Listed in the table are the mean nearest-neighbour distance and density of 11 crystals that contain indium, computed with GFN1-xTB using the tblite 0.8.0 code. The mean atomic mass was not obtained from the calculations but simply worked out from each formula.

| crystal | mean atomic mass (u) | mean nearest-neighbour distance (Å) | density (g/cm³) |
|---|---|---|---|
| Al3InAs3P (Cm) | 56 | 2.39 | 4.16 |
| Al5InAs2P4 (P1) | 44 | 2.40 | 3.26 |
| Al3In2As2P3 (R3m) | 55 | 2.41 | 3.94 |
| AlGa2InP4 (Aem2) | 51 | 2.42 | 3.68 |
| AlGa2InP4 (R3m) | 51 | 2.43 | 3.67 |
| In4As3N (R3m) | 87 | 2.46 | 5.88 |
| Ga2InAs2P (P3m1) | 73 | 2.47 | 5.00 |
| AlIn3SbP3 (Cm) | 73 | 2.53 | 4.60 |
| AlIn6As3P4 (R3m) | 76 | 2.55 | 4.82 |
| In8As5P3 (Pm) | 87 | 2.60 | 5.24 |
| In5SbAs3P (P1) | 95 | 2.63 | 5.47 |

Of all the crystals in the table, In5SbAs3P has the largest mean nearest-neighbour distance, at 2.63 Å, and Al3InAs3P the smallest mean nearest-neighbour distance, at 2.39 Å. As a rule, though not without exceptions, the crystals whose mean nearest-neighbour distance is larger also have a higher mean atomic mass. Look at AlGa2InP4 (Aem2) and Al3InAs3P to see that the rule is not strict: AlGa2InP4 (Aem2) has a larger mean nearest-neighbour distance (2.42 Å against 2.39 Å), but a lower mean atomic mass (51 u against 56 u).